Volume per atom and effective electron mass in a set of crystals of three elements

Below are the volume per atom and effective electron mass of 19 crystals of three elements. They were calculated with TM. The program was VASP.

| crystal | structure | volume per atom (Å³) | electron mass (mₑ) |
|---|---|---|---|
| KCdP | P4/nmm | 24.93 | 0.127 |
| ScIn2N3 | Immm | 12.30 | 0.129 |
| B2PN | P-4m2 | 8.60 | 0.261 |
| LiAlC | half-Heusler | 9.64 | 0.264 |
| Li2SnTe3 | Imm2 | 31.42 | 0.271 |
| TiGeO3 | cubic perovskite | 11.56 | 0.277 |
| LiGaC | half-Heusler | 9.99 | 0.292 |
| CsCdP | P4/nmm | 28.68 | 0.300 |
| LiInS2 | I-42d | 22.27 | 0.306 |
| Al2AsP | R3m | 21.40 | 0.318 |
| LiInO2 | R-3m | 10.86 | 0.322 |
| Sr3Ga2O6 | I4/mmm | 13.73 | 0.342 |
| Ca4H7F | P-43m | 13.08 | 0.624 |
| LuNbS4 | I4_1/a | 21.80 | 0.891 |
| MgCN2 | R-3m | 10.73 | 0.955 |
| CdSbO3 | R3 | 13.52 | 1.120 |
| VZnO3 | Cmcm | 14.18 | 1.475 |
| RePbF6 | R-3m | 13.66 | 2.039 |
| CaReF6 | R-3m | 12.53 | 4.220 |

Knowing the effective electron mass of a crystal here says little about its volume per atom. Among these crystals, the effective electron mass is largest for CaReF6 (4.220 mₑ). It is smallest for KCdP (0.127 mₑ). Compare Al2AsP with LiInO2. Their effective electron mass is close, at 0.318 mₑ and 0.322 mₑ. Their volume per atom is clearly different, at 21.40 Å³ and 10.86 Å³.